Table of work function and density of states near the Fermi level, calculated with PBE in VASP 6.6.1, covering 7 films with (101) faces. Structures were relaxed beforehand with PBEsol.

| crystal | crystal structure | film | work function (eV) | DOS within 0.2 eV of the Fermi level (states/eV per atom) |
|---|---|---|---|---|
| Zr2Si(101) | I4/mcm | 6.2 Å | 3.26 | 1.0 |
| Zr2Ni(101) | I4/mcm | 10.0 Å | 3.54 | 1.1 |
| KFe2As2(101) | I4/mmm | 7.1 Å | 3.94 | 0.7 |
| TiSb2(101) | I4/mcm | 10.8 Å | 4.18 | 0.6 |
| Al2Cu(101) | I4/mcm | 5.6 Å | 4.41 | 0.3 |
| CoNiSi4(101) | P4/mmm | 12.3 Å | 4.90 | 0.3 |
| PdPt(101) | P4/mmm | 13.5 Å | 5.47 | 1.9 |

The work function does not follow the density of states near the Fermi level in any obvious way across these crystals. Range of work function: from 3.26 eV for Zr2Si(101) up to 5.47 eV for PdPt(101).